For 11 crystals that contain magnesium I calculated band gaps with PW91. The runs were done in ABINIT 10.8.3, and the results are in the table. The input structures are PBE-relaxed. Unlike the other columns, mean atomic mass follows from the formula and was not calculated.

| crystal | band gap (eV) | mean atomic mass (u) |
|---|---|---|
| MgO2 (rutile) | 0.0 | 18.8 |
| MgO2 (R-3m) | 2.3 | 18.8 |
| MgS (rock salt) | 2.8 | 28.2 |
| MgZnO2 (Pmn2_1) | 1.8 | 30.4 |
| MgZnO2 (P3m1) | 1.8 | 30.4 |
| MgZnO2 (R-3m) | 2.5 | 30.4 |
| MgGa2O4 (spinel) | 3.1 | 32.5 |
| MgGa2O4 (R3m) | 2.3 | 32.5 |
| MgGa2O4 (Imma) | 2.4 | 32.5 |
| Mg2Zn3S5 (R3m) | 2.2 | 40.5 |
| Mg2Zn3Se5 (R3m) | 1.4 | 64.0 |

I see no consistent connection between band gap and mean atomic mass in these data. 3 of the crystals contain gallium. Their mean band gap is 2.6 eV, compared with 1.9 eV for the rest. The band gap of MgGa2O4 (spinel) is the largest in the set (3.1 eV), and that of MgO2 (rutile) is the smallest (0.0 eV).

With PW91, band gaps are usually smaller than the measured values.